# Calculated values of elastic constant C12, Young's modulus, elastic constant C44 and formation energy across crystals of three elements

For 7 crystals of three elements, the table reports the elastic constant C12, Young's modulus, elastic constant C44 and formation energy. All entries come from r2SCAN calculations that we run in the unnamed plane-wave code.

```
crystal          structure  C12 (GPa)  Young's modulus (GPa)  C44 (GPa)  formation energy (eV/atom)
Ti2TaAl5            P4/mmm     114.25                  212.8     106.72                     −0.4021
CaZnO2               P-6m2     118.68                   97.4      66.89                     −2.2109
TaPO5               P4/nmm      61.37                  193.7      53.80                     −2.7912
Ti2TaW             Heusler     162.64                   87.1      42.37                      0.1345
InCuSe2              I-42d      51.77                   61.9      33.15                     −0.5582
In2CdSe4               I-4      22.84                   39.8      23.01                     −0.7380
RbGeI3    cubic perovskite       7.37                   30.1       8.60                     −0.9823
```

The elastic constant C12 and the elastic constant C44 follow a common trend: where the elastic constant C12 is higher, the elastic constant C44 is usually higher too. The trend does not hold for Ti2TaW and Ti2TaAl5. Although the elastic constant C12 of Ti2TaW is higher (162.64 GPa against 114.25 GPa), its elastic constant C44 is lower (42.37 GPa against 106.72 GPa).

We split the table into the 3 crystals that contain tantalum and the others. Their mean elastic constant C12 is 112.75 GPa and 50.16 GPa, respectively. Ti2TaW has the highest elastic constant C12 in the table (162.64 GPa), and RbGeI3 has the lowest elastic constant C12 (7.37 GPa).